Results for crystals of two elements: density and volume per atom

Below are 8 crystals of two elements, each with its density and volume per atom as calculated with PBEsol in the unnamed plane-wave code.

\begin{tabular}{lrrr}
\hline
crystal & structure & density (g/cm³) & volume per atom (Å³) \\
\hline
TiAs & P6\_3/mmc & 6.079 & 16.8 \\
CaSi2 & I4\_1/amd & 2.666 & 20.0 \\
GaSb3 & I4/mmm & 7.448 & 24.2 \\
CuSn3 & I4/mmm & 7.732 & 22.5 \\
PbSe & WC type & 8.296 & 28.6 \\
LiAl3 & Cu3Au type & 2.279 & 16.0 \\
Ti3O & P-31c & 5.022 & 13.2 \\
CoSn3 & Cu3Au type & 8.104 & 21.3 \\
\hline
\end{tabular}

Ranking the crystals by volume per atom and by density gives broadly similar orders, with a larger volume per atom usually meaning a higher density. Counter to this tendency, the density of GaSb3 (7.448 g/cm³) is lower than that of CoSn3 (8.104 g/cm³), even though the volume per atom of GaSb3 is larger (24.2 Å³ vs 21.3 Å³). To obtain the density in g/cm³, the report divides the mean atomic mass in u by the volume per atom in Å³ and multiplies the result by 1.6605.